Crystals of space group P-6m2: calculated volume per atom and density

The following values of volume per atom and density for 12 crystals of space group P-6m2 are calculated, not measured. The calculations used PBE as implemented in VASP 6.6.1. Unlike the other columns, the mean atomic mass is fixed by the formula and was not calculated.

| crystal | volume per atom (Å³) | mean atomic mass (u) | density (g/cm³) |
|---|---|---|---|
| Be2CN | 7.8 | 11.0 | 2.34 |
| Si4N5 | 9.3 | 20.3 | 3.62 |
| AlSi2Cl | 20.0 | 29.7 | 2.46 |
| Sc3AlP | 21.9 | 38.6 | 2.92 |
| HfB2 | 20.5 | 66.7 | 5.41 |
| Y2ScAs3 | 23.0 | 74.6 | 5.39 |
| Co2Sn | 16.0 | 78.9 | 8.21 |
| YTaP2 | 22.7 | 83.0 | 6.06 |
| SrMgTa3Sb | 23.3 | 129.4 | 9.21 |
| TaBiO | 17.8 | 135.3 | 12.62 |
| HoTeI | 31.2 | 139.8 | 7.45 |
| La2Ta | 28.2 | 152.9 | 9.01 |

Where the volume per atom is larger, the mean atomic mass is usually higher too, although the relation is not strict. Compare Y2ScAs3 and TaBiO: the volume per atom is larger for Y2ScAs3 (23.0 Å³ as opposed to 17.8 Å³), yet the mean atomic mass of Y2ScAs3 is lower, at 74.6 u against 135.3 u. Sc3AlP and Co2Sn also run against the trend: Sc3AlP has the larger volume per atom (21.9 Å³ against 16.0 Å³), yet its mean atomic mass of 38.6 u is lower than that of Co2Sn (78.9 u). Of the crystals listed, HoTeI has the largest volume per atom (31.2 Å³) and Be2CN the smallest (7.8 Å³).